**Table of distance to the site's neighbours, change in volume per atom and maximum atomic spin moment for vanadium-doped crystals**

Values of distance to the site's neighbours, change in volume per atom and maximum atomic spin moment are given for 11 vanadium-doped crystals. All were calculated with PBEsol in Quantum ESPRESSO.

| crystal | crystal structure | defect | mean distance to neighbours (Å) | change in volume (%) | max. spin moment of an atom (μB) |
|---|---|---|---|---|---|
| Sr2TiMnO6 | P4/mmm | V-doped, cell of 40 atoms | 1.877 | 0.1 | 2.54 |
| MgO | rock salt | V-doped, cell of 54 atoms | 2.135 | 0.2 | 2.13 |
| MoO3 | ReO3 type | V-doped, cell of 32 atoms | 1.873 | -1.1 | 0.01 |
| Ba2HfTiO6 | Fm-3m | V-doped, cell of 40 atoms | 1.957 | -0.6 | 0.71 |
| Zr4Ti4N5 | P-4m2 | V-doped, cell of 26 atoms | 2.144 | -0.5 | 0.60 |
| Si3Ge3N8 | Cc | V-doped, cell of 28 atoms | 1.855 | 0.5 | 0.71 |
| MnB2 | P6/mmm | V-doped, cell of 24 atoms | 2.257 | 0.5 | 2.10 |
| PbTiO3 | P4mm | V-doped, cell of 40 atoms | 1.890 | 0.3 | 0.58 |
| TiMnO3 | R-3 | V-doped, cell of 40 atoms | 1.960 | -0.7 | 3.81 |
| CrO2 | P4_2/mnm | V-doped, cell of 24 atoms | 1.876 | 0.6 | 1.79 |
| Si6Ge5C | P3m1 | V-doped, cell of 36 atoms | 2.400 | 0.3 | 1.14 |

Sorting the entries by maximum atomic spin moment does not bring the change in volume per atom into any clear order. The largest change in volume per atom in the table belongs to V-doped CrO2 (0.6 %), the smallest change in volume per atom to V-doped MoO3 (-1.1 %).